## Table of crystals that contain nitrogen with their bulk modulus and band gap

The table lists the bulk modulus and band gap of 18 crystals that contain nitrogen, calculated with LDA in the unnamed plane-wave code. We take the mean atomic mass from the chemical formula. No calculation is needed for it.

```
crystal,structure,mean atomic mass (u),bulk modulus (GPa),band gap (eV)
Ba3N,P6_3/mcm,106.5,13,0.0
NdN,rock salt,79.1,156,0.0
TaN,P-6m2,97.5,381,0.0
CrN,R-3m,33.0,297,0.0
NbN,rock salt,53.5,350,0.0
LaN,rock salt,76.5,136,0.0
GaN,I4mm,41.9,202,0.1
CaZrN2,R-3m,39.8,188,0.3
TaCuN2,R-3m,68.1,230,0.3
LaN,P6_3mc,76.5,91,0.9
LaN,P4/nmm,76.5,66,1.2
BN,Cm,12.4,183,1.4
LiGeN,P6_3mc,31.2,77,1.5
AlSiCN,P3m1,20.3,218,3.3
Be3N2,Ia-3,11.0,234,3.3
AlN,P6_3/mmc,20.5,223,3.6
KCSN,Pbcm,24.3,24,3.7
AlN,Fm-3m,20.5,277,4.7
```

The lowest bulk modulus belongs to Ba3N (13 GPa), the highest bulk modulus to TaN (381 GPa). The bulk modulus does not follow the mean atomic mass in any clear way here.